The table lists the formation energy, maximum atomic spin moment and lattice parameter a of 11 crystals of space group Fm-3m that contain boron, calculated with PBE in VASP. Mean atomic masses are taken from the formulas, while all other values are calculated.

| crystal | mean atomic mass (u) | formation energy (eV/atom) | max. spin moment of an atom (μB) | a (Å) |
|---|---|---|---|---|
| Mn3Co20B6 | 48.6 | −0.167 | 3.0 | 10.435 |
| Zn3Ni20B6 | 49.5 | −0.279 | 0.0 | 10.485 |
| Nb2Co21B6 | 51.3 | −0.265 | 1.6 | 10.494 |
| Ti3Ni20B6 | 47.7 | −0.428 | 0.0 | 10.510 |
| Mn15Cr8B6 | 45.0 | −0.160 | 2.5 | 10.538 |
| Ta3Co20B6 | 61.6 | −0.312 | 1.0 | 10.540 |
| Mn11Cr12B6 | 44.6 | −0.178 | 2.3 | 10.615 |
| Hf3Ni20B6 | 61.2 | −0.454 | 0.0 | 10.647 |
| Zr3Ni20B6 | 52.2 | −0.434 | 0.0 | 10.675 |
| Cr21Mo2B6 | 46.5 | −0.145 | 0.8 | 10.769 |
| Sc3Fe20B6 | 45.4 | −0.266 | 2.2 | 10.792 |

The lattice parameter a does not follow the maximum atomic spin moment in any clear way here. Averaged over the 3 crystals that contain cobalt, the lattice parameter a is 10.490 Å, compared with 10.629 Å for the rest.

The lattice parameter a ranges from 10.435 Å for Mn3Co20B6 to 10.792 Å for Sc3Fe20B6. Down one group, with everything else unchanged, the lattice parameter a changes direction along the way: Ti3Ni20B6 10.510 Å, Zr3Ni20B6 10.675 Å, Hf3Ni20B6 10.647 Å.